Using UPET 0.3.1 at the PET-OMat-S level, we obtained the maximum zone-centre phonon frequency without LO shift, Young's modulus and elastic constant C13 of 13 crystals of three elements, as listed below.

\begin{tabular}{lrrr}
\hline
crystal & max. phonon at Γ, no LO shift (cm⁻¹) & Young's modulus (GPa) & C13 (GPa) \\
\hline
LuSc4N5 (I4/m) & 553.7 & 351 & 95.1 \\
CrFe3Si4 (R3) & 467.5 & 310 & 101.4 \\
ZrV2N3 (P-3m1) & 569.8 & 295 & 192.7 \\
Hf3Ti3N4 (R32) & 629.0 & 292 & 129.1 \\
AlW2N (P6\_3/mmc) & 577.4 & 288 & 116.4 \\
Mn2Ni5Pt (P4/mmm) & 274.8 & 232 & 131.7 \\
Co8NiMo (P3m1) & 279.6 & 214 & 104.0 \\
Al6CoNi3 (P3m1) & 376.4 & 201 & 70.1 \\
Ga8P3N5 (P3m1) & 629.5 & 160 & 65.1 \\
CrIr3Si4 (R3) & 441.7 & 127 & 66.0 \\
GaIn5Sb6 (P3m1) & 187.2 & 49 & 21.5 \\
Al2TeSe4 (I4/m) & 400.9 & 44 & 11.8 \\
Hg3TeS2 (P3m1) & 252.6 & 34 & 28.4 \\
\hline
\end{tabular}

The Young's modulus ranges from 34 GPa for Hg3TeS2 to 351 GPa for LuSc4N5. Crystals with a higher Young's modulus tend to have a higher elastic constant C13 as well. For LuSc4N5 and Mn2Ni5Pt, the trend does not hold: the Young's modulus is 351 GPa for LuSc4N5 and 232 GPa for Mn2Ni5Pt, whereas the elastic constant C13 is 95.1 GPa and 131.7 GPa, respectively, so the elastic constant C13 of LuSc4N5 is lower. Of the crystals in the table, 5 contain nitrogen. Their mean Young's modulus is 277 GPa, whereas that of the others is 151 GPa.